We calculated the density and formation energy of 13 crystals of two elements with SCAN in VASP 6.6.1. The table gives the values. The mean atomic mass was taken from the chemical formula and was not calculated.

```
crystal     structure  mean atomic mass (u)  density (g/cm³)  formation energy (eV/atom)
LaH3            Fm-3m                 35.48             5.49                     -0.6983
Si2Sn        I4_1/amd                 58.29             3.97                      0.1731
Si5Sn3             Cm                 62.07             4.12                      0.2434
Ni3Ge      Cu3Au type                 62.18             9.50                     -0.2920
LiI       zinc blende                 66.92             3.40                     -1.5014
PdS          P4_2/mmc                 69.24             6.18                     -0.5059
Ge7Sn            P3m1                 78.39             5.34                      0.0456
Hf3N4           I-43d                 84.50             9.33                     -1.7603
TaN           WC type                 97.48            15.16                     -1.2910
InI         rock salt                120.86             4.76                     -0.6042
Hf2Co    antifluorite                138.64            12.31                     -0.1069
Ta4W5           P-3m1                182.56            18.63                     -0.1150
ReW4             R-3m                184.31            20.06                      0.0060
```

The density and the mean atomic mass mostly rose together: crystals with a higher density generally showed a higher mean atomic mass. Ni3Ge did not follow this tendency. Its density was higher than that of InI (9.50 g/cm³ against 4.76 g/cm³), yet its mean atomic mass was lower, at 62.18 u against 120.86 u. We traced the lower density of InI to its volume per atom of 42.2 Å³, against 10.9 Å³ for Ni3Ge. Its heavier atoms were not enough to offset this. Likewise, LiI had a mean atomic mass of 66.92 u while LaH3 had one of 35.48 u, which was lower, even though LaH3 had the higher density (5.49 g/cm³ against 3.40 g/cm³). Although the atoms of LiI were heavier, it was the less dense of the two because they took up more room, with a volume per atom of 32.6 Å³ against 10.7 Å³ for LaH3. The highest density in the table was found for ReW4 (20.06 g/cm³), the lowest density for LiI (3.40 g/cm³).